# Calculated values of density and volume per atom for crystals of space group Pm-3m that contain tin

We report the density and volume per atom of 9 crystals of space group Pm-3m that contain tin. Each value was calculated with LDA, as implemented in SIESTA 5.4.2. Densities calculated with LDA are usually slightly too high, because its volumes are slightly smaller than measured.

| crystal | density (g/cm³) | volume per atom (Å³) |
|---|---|---|
| Ca3SnS | 3.3 | 27.66 |
| CaSn3Te4 | 6.1 | 30.90 |
| Ca3SnO | 4.1 | 20.90 |
| Ca3SnTe4 | 5.1 | 30.70 |
| ScGe4Sn3 | 6.4 | 22.56 |
| ScSn3As4 | 6.5 | 22.55 |
| Ca3SnSe | 3.5 | 30.09 |
| Sn | 7.2 | 27.51 |
| Mg3SnO | 4.3 | 16.14 |

The largest volume per atom in the set belongs to CaSn3Te4, at 30.90 Å³, while Mg3SnO has the smallest volume per atom, at 16.14 Å³. Across these crystals, the density does not follow the volume per atom in any clear way. For a crystal, the density is the mean atomic mass divided by the volume per atom, and with u and Å³ a factor of 1.6605 converts it to g/cm³. Averaged over the 5 crystals that contain calcium, the volume per atom is 28.05 Å³, against 22.19 Å³ for the other crystals. In the series Ca3SnO 20.90 Å³, Ca3SnS 27.66 Å³, Ca3SnSe 30.09 Å³, the volume per atom rises at each step down the group.